Table of ionisation energy, electron affinity and band gap for films with (010) faces

The table lists the ionisation energy, electron affinity and band gap of 10 films with (010) faces, calculated with LDA in Quantum ESPRESSO. The structures were not relaxed with the method used here but were obtained earlier with r2SCAN.

| crystal | crystal structure | film | ionisation energy (eV) | electron affinity (eV) | band gap (eV) |
|---|---|---|---|---|---|
| AlIn2SbP2(010) | Imm2 | 10.7 Å | 4.810 | 4.413 | 0.4 |
| Ge2TeSe(010) | Cm | 12.1 Å | 5.105 | 4.431 | 0.7 |
| Al2GaAs3(010) | Imm2 | 18.3 Å | 5.321 | 4.413 | 0.9 |
| Al3As2P(010) | Imm2 | 11.9 Å | 5.600 | 4.528 | 1.1 |
| TlBS3(010) | P2_1/c | 17.6 Å | 4.903 | 3.272 | 1.6 |
| AlBN2(010) | Cm | 6.7 Å | 5.295 | 3.227 | 2.1 |
| ScOF(010) | P2_1/c | 7.7 Å | 4.207 | 1.437 | 2.8 |
| GeSe2O6(010) | P2_1/c | 7.0 Å | 7.754 | 4.403 | 3.4 |
| CsCN(010) | Amm2 | 11.5 Å | 5.933 | 1.704 | 4.2 |
| BaCl2(010) | Pnma | 9.4 Å | 6.876 | 2.082 | 4.8 |

In most of the table, where the electron affinity is larger, the band gap is smaller. Al3As2P(010) and AlIn2SbP2(010) run against this tendency. Although the electron affinity of Al3As2P(010) is larger, 4.528 eV as against 4.413 eV, its band gap (1.1 eV) is larger than that of AlIn2SbP2(010) (0.4 eV).